### Calculated c-axis lattice thermal conductivity at 300 K and density for crystals that contain selenium

The table lists the c-axis lattice thermal conductivity at 300 K and density of 9 crystals that contain selenium, calculated with PBEsol in the unnamed code. The mean atomic mass is not a calculated result but follows from the formula. These results say nothing about whether each crystal can be made, and some are known only on paper.

| crystal | structure | c-axis lattice thermal conductivity at 300 K (W/(m K)) | density (g/cm³) | mean atomic mass (u) |
|---|---|---|---|---|
| MgCd4Te3Se2 | R3m | 2.9 | 5.361 | 101.5 |
| Zn6SeS5 | P3m1 | 14.7 | 4.430 | 52.6 |
| Hg4Te3Se | P-4m2 | 1.0 | 7.943 | 158.0 |
| BaSe3 | P-42_1m | 1.2 | 5.770 | 93.6 |
| Hg3Se2S | P3m1 | 0.7 | 7.919 | 132.0 |
| Mg2Zn2CdSe5 | I-4m2 | 4.2 | 4.570 | 68.7 |
| Cd3HgTe2Se2 | P3m1 | 1.4 | 6.332 | 118.9 |
| Zn4Te3Se | P-4m2 | 11.2 | 5.674 | 90.4 |
| Zn4Te2SeS | P3m1 | 6.5 | 5.369 | 78.5 |

Broadly, a higher c-axis lattice thermal conductivity at 300 K goes with a lower mean atomic mass in this set. Zn4Te3Se runs against this trend: its c-axis lattice thermal conductivity at 300 K is higher than that of Mg2Zn2CdSe5 (11.2 W/(m K) against 4.2 W/(m K)), yet its mean atomic mass, at 90.4 u, is higher than the 68.7 u of Mg2Zn2CdSe5. In this set, the c-axis lattice thermal conductivity at 300 K is highest for Zn6SeS5 (14.7 W/(m K)) and lowest for Hg3Se2S (0.7 W/(m K)).